Here are 10 films that contain silicon with their mean nearest-neighbour distance and work function. These values come from PBEsol calculations run in VASP.

```
crystal	crystal structure	film	mean nearest-neighbour distance (Å)	work function (eV)
ZrSiTe(100)	P4/nmm	7.4 Å	2.69	4.5
ZrTiSi2Ge2(100)	C2	8.7 Å	2.56	4.1
WSiGe(110)	I4mm	9.2 Å	2.54	4.4
VWSi4(010)	Cmmm	11.7 Å	2.52	4.4
NiPtSi(110)	half-Heusler	5.8 Å	2.33	4.9
Ni3RuSi4(001)	–	9 Å, Ru at the surface	2.33	4.5
HfNi2Si2(100)	I4/mmm	5.6 Å	2.32	4.7
NiSi2(111)	fluorite	12.4 Å	2.31	4.6
Ni2Si(001)	Pnma	10.5 Å	2.29	4.6
NiPdSi2(010)	P2_1/m	8.5 Å	2.28	4.8
```

There is a general tendency for the mean nearest-neighbour distance to be smaller when the work function is larger, but it is a tendency, not a strict rule. Compare NiPtSi(110) with Ni2Si(001). Although NiPtSi(110) has the larger work function, 4.9 eV against 4.6 eV, its mean nearest-neighbour distance of 2.33 Å is larger than that of Ni2Si(001), 2.29 Å.

We see the same kind of exception with ZrSiTe(100) and WSiGe(110). Although the work function of ZrSiTe(100) is larger (4.5 eV against 4.4 eV), its mean nearest-neighbour distance is larger: 2.69 Å for ZrSiTe(100) versus 2.54 Å for WSiGe(110). The largest mean nearest-neighbour distance in the table belongs to ZrSiTe(100) (2.69 Å). The smallest belongs to NiPdSi2(010) (2.28 Å).